Effective hole mass, effective electron mass and minimum direct gap of crystals with the rock-salt structure

For 9 crystals with the rock-salt structure I have put together the effective hole mass, effective electron mass and minimum direct gap below. None of these numbers are measured. They come from r2SCAN calculations run in Quantum ESPRESSO 7.5. Before these calculations, the structures were relaxed with PBEsol, which is a different method from the one used for the values here. Only the mean atomic mass is not a calculated value here. It is taken from the formula of each crystal.

```
crystal  hole mass (mₑ)  electron mass (mₑ)  minimum direct gap (eV)  mean atomic mass (u)
KCl               1.680                0.44                      5.8                    37
NaCl              1.322                0.40                      5.9                    29
CsI               1.267                0.35                      4.6                   130
RbI               1.185                0.34                      4.5                   106
LiCl              1.147                0.46                      7.4                    21
NaBr              1.014                0.32                      4.9                    51
MgO               0.884                0.35                      5.5                    20
NaI               0.830                0.28                      4.5                    75
ZnO               0.784                0.21                      2.9                    41
```

Of the crystals in the table, LiCl has the largest minimum direct gap (7.4 eV) and ZnO the smallest minimum direct gap (2.9 eV). As a rough guide, the crystals whose effective electron mass is larger are mostly also the ones whose minimum direct gap is larger. Compare KCl with NaCl: the effective electron mass is 0.44 mₑ for KCl and 0.40 mₑ for NaCl, so KCl has the larger effective electron mass. Even so, its minimum direct gap of 5.8 eV is smaller than the 5.9 eV of NaCl. Look at LiCl 7.4 eV, NaCl 5.9 eV, KCl 5.8 eV, where just one element goes down the periodic table within its group. The minimum direct gap decreases throughout.